The following table gathers calculated surface energy and mean nearest-neighbour distance for 13 films with (11-20) faces that contain arsenic. The calculations were performed in UPET at the PET-OMAD-S level.

```
crystal           crystal structure   film  surface energy (J/m²)  mean nearest-neighbour distance (Å)
In3Sb2As(11-20)                P3m1  6.8 Å                    0.4                                 2.73
In2SbAs(11-20)                 P3m1  4.4 Å                    0.4                                 2.65
Hg2AsI(11-20)                   R3m  4.5 Å                    0.1                                 2.59
MgSnAs2(11-20)                  R3m  4.3 Å                    0.5                                 2.54
Al4SbAsP2(11-20)                R3m  8.0 Å                    0.7                                 2.39
NaBeAs(11-20)              P6_3/mmc  9.6 Å                    0.9                                 2.39
AlGa2As2P(11-20)               P3m1  7.9 Å                    0.7                                 2.39
MgBe2As2(11-20)               P-3m1  3.8 Å                    0.7                                 2.30
Al3BAs4(11-20)                  R3m  9.6 Å                    0.6                                 2.29
GaBSbAs(11-20)                  R3m  7.6 Å                    0.8                                 2.19
B2SbAs(11-20)                   R3m  8.9 Å                    1.3                                 2.09
GaInAsN(11-20)                 P3m1  5.7 Å                    0.7                                 2.07
AlB3As2P2(11-20)                R3m  6.8 Å                    1.2                                 2.00
```

The mean nearest-neighbour distance is largest for In3Sb2As(11-20), with 2.73 Å, and smallest for AlB3As2P2(11-20), with 2.00 Å. The surface energy and the mean nearest-neighbour distance broadly move in opposite directions: where the one is higher, the other is usually smaller.

Compare NaBeAs(11-20) with GaInAsN(11-20): the surface energy is higher for NaBeAs(11-20) (0.9 J/m², against 0.7 J/m²), whereas the mean nearest-neighbour distance is larger (2.39 Å, against 2.07 Å). A similar departure is seen for Al4SbAsP2(11-20) relative to Al3BAs4(11-20): with a surface energy of 0.7 J/m² against 0.6 J/m², Al4SbAsP2(11-20) has the higher value, and yet its mean nearest-neighbour distance is larger, 2.39 Å compared with 2.29 Å for Al3BAs4(11-20).